I computed the density and volume per atom of 11 crystals that contain yttrium at the PET-OMAD-S+D3(BJ) level with UPET 0.3.1, and the table below summarizes the values. Unlike the other columns, the mean atomic mass was not calculated but obtained from the formula.

```
crystal      structure  density (g/cm³)  mean atomic mass (u)  volume per atom (Å³)
Y2Sc3GaN6         C2/m             5.53                  38.9                 11.67
YSc2GaN4           R3m             5.65                  38.1                 11.18
YScGaN3           Imm2             5.93                  40.9                 11.47
Y2Sc4GaInN8         Pm             5.86                  40.9                 11.59
Y2ScGaN4          P2/m             6.00                  43.6                 12.05
Y2Sc4InN7         I4mm             5.63                  40.8                 12.03
YGa5N6            P3m1             5.95                  43.5                 12.14
Y2Sc4GaN7         I4mm             5.33                  37.5                 11.69
Y2Al3BN6            Cm             4.29                  29.5                 11.40
Y5InN6            C2/m             6.50                  53.6                 13.69
YSc2InN4          P4mm             6.02                  43.7                 12.06
```

There is a general tendency for the volume per atom to be larger when the mean atomic mass is higher. For YScGaN3 and Y2Sc4GaN7, the trend is reversed: YScGaN3 has the higher mean atomic mass of the two (40.9 u and 37.5 u), but the volume per atom of YScGaN3 (11.47 Å³) is smaller than that of Y2Sc4GaN7 (11.69 Å³). The 8 crystals that contain scandium have a mean volume per atom of 11.72 Å³, compared with 12.41 Å³ for the others.